## Calculated Young's modulus, elastic constant C12 and minimum direct gap for crystals of space group P3m1

Each row is one of 12 crystals of space group P3m1. The columns hold the Young's modulus, elastic constant C12 and minimum direct gap. We calculated them in the unnamed plane-wave code with r2SCAN.

| crystal | Young's modulus (GPa) | C12 (GPa) | minimum direct gap (eV) |
|---|---|---|---|
| ZrCdN2 | 162 | 117.6 | 1.7 |
| B2PN | 452 | 103.7 | 1.1 |
| Zn5CdS6 | 80 | 55.1 | 2.2 |
| MgZnHgTe3 | 42 | 31.0 | 0.8 |
| MgBe3O4 | 220 | 109.8 | 5.6 |
| ZrZnN2 | 231 | 137.1 | 3.1 |
| Zn5CdTe5S | 57 | 36.9 | 0.7 |
| ZnCd5Se3S3 | 48 | 44.5 | 1.1 |
| Zn3CdTe3Se | 55 | 35.9 | 0.7 |
| SiC7 | 796 | 95.2 | 3.8 |
| MgZn2Se3 | 64 | 41.9 | 2.1 |
| ScIn3N4 | 144 | 116.8 | 0.9 |

Compare the Young's modulus with the minimum direct gap. On the whole, a higher Young's modulus comes with a larger minimum direct gap. Take B2PN and Zn5CdS6. The Young's modulus of B2PN is higher, 452 GPa against 80 GPa. But its minimum direct gap is smaller, 1.1 eV against 2.2 eV. Also look at Zn5CdTe5S and ZnCd5Se3S3. With 57 GPa, Zn5CdTe5S has a higher Young's modulus than ZnCd5Se3S3, which has 48 GPa. The minimum direct gap does not follow. It is 0.7 eV for Zn5CdTe5S and 1.1 eV for ZnCd5Se3S3. So the minimum direct gap of Zn5CdTe5S is smaller. Among the crystals that contain tellurium, 3 in all, the mean minimum direct gap is 0.7 eV. Among the others it is 2.4 eV. A calculated crystal is not always a real one. Calculations of this kind do not show whether all of these can be made, and some exist only on paper.